For 15 point defects in crystals that contain carbon, I computed the distance to the site's neighbours, change in volume per atom, substitution energy and density of states near the Fermi level with the unnamed plane-wave code at the PBEsol level, and the results are collected in the following table.

```
crystal	crystal structure	defect	mean distance to neighbours (Å)	change in volume (%)	substitution energy (eV)	DOS within 0.4 eV of the Fermi level (states/eV per atom)
HfC	rock salt	S-doped, cell of 54 atoms	2.45	1.388	-0.9	0.159
Ti3SiC2	P6_3/mmc	As-doped, cell of 48 atoms	2.68	0.136	-0.2	0.311
Ti2SnC	P6_3/mmc	In-doped, +1.6% biaxial strain in the (0001) plane, cell of 32 atoms	3.07	0.282	0.2	0.471
TaNbC2	Cm	Zr-doped, cell of 24 atoms	2.27	1.091	-0.7	0.329
NbSi3C4	P3m1	N-doped, cell of 32 atoms	1.95	-0.608	-2.4	0.252
Zr2W2C3	R3m	Cl-doped, cell of 28 atoms	2.51	3.525	1.7	0.378
HfTa4C5	R-3m	Zr-doped, cell of 40 atoms	2.29	0.193	0.1	0.285
Ti6Ga2C	P4/mmm	W-doped, cell of 36 atoms	2.81	-0.363	0.5	0.982
Nb2C	CdI2 type	B-doped, −1% biaxial strain in the (0001) plane, cell of 27 atoms	2.21	0.220	0.7	0.516
NbSi4C5	Imm2	P-doped, cell of 50 atoms	2.21	2.265	0.8	0.233
Si3GeC2	Cmc2_1	As-doped, cell of 24 atoms	2.35	0.238	0.2	0.190
Mo6C5	C2/m	P-doped, cell of 33 atoms	2.37	3.555	0.9	0.581
Ta3CN2	Cm	P-doped, cell of 36 atoms	2.36	2.700	2.8	0.419
Cr23C6	Fm-3m	W-doped, cell of 29 atoms	2.56	1.527	1.0	0.842
Ti10Ga6C	P-31m	Ge-doped, cell of 51 atoms	2.81	-0.117	-0.8	0.909
```

A larger change in volume per atom usually goes together with a higher substitution energy in this table. The tendency does not hold for S-doped HfC and W-doped Ti6Ga2C. The change in volume per atom is 1.388 % for S-doped HfC and -0.363 % for W-doped Ti6Ga2C, so it is larger for S-doped HfC, whereas the substitution energy of S-doped HfC (-0.9 eV) is lower than that of W-doped Ti6Ga2C (0.5 eV).

I treat the defects as neutral and give their energies for exchange of atoms with the pure elements.